The following table gives calculated values for the distance to the site's neighbours and density of states near the Fermi level of 9 point defects in crystals that contain silicon. All values come from PBEsol calculations performed in VASP 6.6.1.

\begin{tabular}{lrrrr}
\hline
crystal & crystal structure & defect & mean distance to neighbours (Å) & DOS within 0.4 eV of the Fermi level (states/eV per atom) \\
\hline
LaIrSi3 & I4mm & As-doped, cell of 25 atoms & 2.66 & 0.321 \\
TiNbSi4 & C2/m & 16.7\% W & 2.66 & 0.429 \\
Si2GeC & P-4m2 & 12.5\% Bi & 2.55 & 0.203 \\
Ru2SiGe & P4/mmm & Al-doped, cell of 32 atoms & 2.60 & 0.191 \\
Si3Ge3C2 & P3m1 & Ga-doped, cell of 32 atoms & 2.12 & 0.207 \\
NiPdSi2 & Pmc2\_1 & 25\% Li & 2.59 & 0.283 \\
Ti3WSi4 & Pmm2 & Sc-doped, cell of 32 atoms & 2.81 & 0.577 \\
SiGePbC & R3m & 14.3\% N & 1.79 & 0.152 \\
ZrTiSi4 & F222 & In-doped, cell of 36 atoms & 2.95 & 0.384 \\
\hline
\end{tabular}

As a rule, those crystals whose density of states near the Fermi level is higher also have a distance to the site's neighbours that is larger. Not every pair follows the trend. Ga-doped Si3Ge3C2, whose density of states near the Fermi level is higher than that of Al-doped Ru2SiGe (0.207 states/eV per atom versus 0.191 states/eV per atom), has a distance to the site's neighbours of 2.12 Å, which is smaller than the 2.60 Å found for Al-doped Ru2SiGe. At the upper end of the range of distances to the site's neighbours stands In-doped ZrTiSi4 with 2.95 Å, and at the lower end SiGePbC with 14.3% N with 1.79 Å.